**Band gap, minimum optical phonon frequency and maximum zone-centre phonon frequency without LO shift across crystals that contain selenium**

The table lists 12 crystals that contain selenium with their band gap, minimum optical phonon frequency and maximum zone-centre phonon frequency without LO shift. All values come from WC calculations run in SIESTA.

```
crystal     structure  band gap (eV)  min. optical phonon at Γ (cm⁻¹)  max. phonon at Γ, no LO shift (cm⁻¹)
Sn2SeO3          R-3m          1.460                            57.70                                524.67
Li2HgSiSe4      I-42m          1.361                            31.37                                445.03
BaMoSe4        I4_1/a          0.420                           -31.32                                358.32
ZnAlSbSe          R3m          0.204                            45.18                                344.83
MgZn2Se3        I-4m2          1.663                            53.64                                328.20
SrCuSeF        P4/nmm          1.410                            59.03                                298.25
W2MoSe9          Cmmm          0.000                           -97.21                                267.13
MgHg2TeSe2       Immm          0.000                            35.31                                226.00
ZnCdSe2          P3m1          0.775                            31.91                                215.58
Zn2TeSe        P4/mmm          0.000                            36.13                                174.53
Hg4TeSe3         Cmmm          0.000                           -37.81                                158.11
Sn2SeS         P4/mmm          0.000                           -55.67                                100.11
```

Now compare the band gap with the maximum zone-centre phonon frequency without LO shift. Crystals whose band gap is larger mostly have a higher maximum zone-centre phonon frequency without LO shift too. This is a tendency, not a strict rule. Compare MgZn2Se3 with Li2HgSiSe4. The band gap is 1.663 eV for MgZn2Se3 and 1.361 eV for Li2HgSiSe4. The maximum zone-centre phonon frequency without LO shift is 328.20 cm⁻¹ for MgZn2Se3 and 445.03 cm⁻¹ for Li2HgSiSe4. So here the trend breaks, since the maximum zone-centre phonon frequency without LO shift of MgZn2Se3 is lower. Group the crystals. The 3 that contain tellurium have a mean band gap of 0.000 eV. The remaining ones have a mean of 0.810 eV.

One thing to remember: band gaps from WC are usually smaller than measured ones. If you see a negative phonon frequency below, read it as imaginary. Imaginary frequencies mean the structure is not stable. It would not stay in this form.